### Calculated volume per atom and density for crystals of space group C2/m

For 17 crystals of space group C2/m, the table gives the volume per atom and density as calculated in UPET at the PET-OMat-S level. No calculation is needed for the mean atomic mass, since the formula determines it.

| crystal | mean atomic mass (u) | volume per atom (Å³) | density (g/cm³) |
|---|---|---|---|
| PdBi2 | 175 | 26.2 | 11.063 |
| Pb7Te6Se | 164 | 34.7 | 7.851 |
| TiW3 | 150 | 16.1 | 15.448 |
| Cu3AuSn4 | 108 | 20.6 | 8.684 |
| In2Ni3Sb2 | 93 | 18.2 | 8.449 |
| Ni2Ag3 | 88 | 14.9 | 9.850 |
| Ba2LaTaO6 | 69 | 16.6 | 6.922 |
| Zr5Hf2N7 | 65 | 12.0 | 9.005 |
| NbWSi4 | 65 | 14.2 | 7.559 |
| Zr3HfN4 | 64 | 12.0 | 8.775 |
| HfTiCN | 63 | 11.1 | 9.438 |
| Sr3Ru2S7 | 57 | 21.9 | 4.351 |
| MoP2 | 53 | 14.7 | 5.938 |
| CoNiPd2O4 | 49 | 10.9 | 7.482 |
| Ti3WO8 | 38 | 11.1 | 5.666 |
| TiNb2VO8 | 34 | 11.6 | 4.927 |
| Sc3Al2GaN6 | 29 | 10.2 | 4.643 |

The volume per atom ranges from 10.2 Å³ for Sc3Al2GaN6 to 34.7 Å³ for Pb7Te6Se. There is a tendency for the mean atomic mass to be higher when the volume per atom is larger. Sr3Ru2S7 and Ni2Ag3 go against this tendency. Sr3Ru2S7 has the larger volume per atom (21.9 Å³ against 14.9 Å³), yet its mean atomic mass is lower: 57 u against 88 u. For the 4 entries that contain nitrogen, the mean volume per atom comes to 11.3 Å³. The other entries average 17.8 Å³. The calculations do not tell us if every crystal here can be made. Some of them have not been made and exist only on paper.